Calculation of maximum atomic spin moment and maximum gap near the Fermi level for point defects in crystals that contain fluorine

The table lists the maximum atomic spin moment and maximum gap near the Fermi level of 15 point defects in crystals that contain fluorine, as calculated at the PBEsol level with VASP 6.6.1. The crystal structures had been relaxed beforehand with PBE.

| crystal | crystal structure | defect | max. spin moment of an atom (μB) | max. gap near the Fermi level (eV) |
|---|---|---|---|---|
| CsHgF3 | P4/mmm | H interstitial, +2% biaxial strain in the (001) plane, cell of 31 atoms | 0.34 | 0.40 |
| NaSb3F10 | P6_3 | Pb-doped, cell of 28 atoms | 0.28 | 3.71 |
| CaZnF4 | I4_1/a | Ca vacancy, cell of 23 atoms | 0.21 | 5.06 |
| CsBe2BO3F2 | R32 | Ge-doped, cell of 36 atoms | 0.31 | 3.28 |
| CaF2 | I4/mmm | Sc-doped, +1% biaxial strain in the (001) plane, cell of 24 atoms | 0.73 | 6.58 |
| CaAlF5 | C2/c | Ge-doped, cell of 28 atoms | 0.39 | 3.30 |
| BaPdF4 | I4/mcm | Ba vacancy, cell of 23 atoms | 0.39 | 1.44 |
| Mg3ZnF8 | Pmmm | Ag-doped, cell of 36 atoms | 0.58 | 3.48 |
| KAuF4 | I4/mcm | O-doped, cell of 24 atoms | 0.64 | 0.97 |
| BaF2 | fluorite | Ba vacancy, cell of 23 atoms | 0.15 | 6.86 |
| BeF2 | P3_121 | Be vacancy, cell of 26 atoms | 0.45 | 6.93 |
| KMgF3 | cubic perovskite | Bi-doped, cell of 35 atoms | 0.49 | 4.71 |
| RbBiF6 | R-3 | F interstitial, +2% biaxial strain in the (0001) plane, cell of 25 atoms | 0.45 | 5.06 |
| KAgGeF6 | F-43m | Al-doped, cell of 36 atoms | 0.20 | 2.57 |
| AlF3 | ReO3 type | Ti-doped, cell of 32 atoms | 0.92 | 4.95 |

The extremes of the maximum gap near the Fermi level are given by the Be vacancy in BeF2 with 6.93 eV at the upper end and by the H interstitial in CsHgF3 with 0.40 eV at the lower end. No systematic dependence of the maximum atomic spin moment on the maximum gap near the Fermi level can be discerned from these data.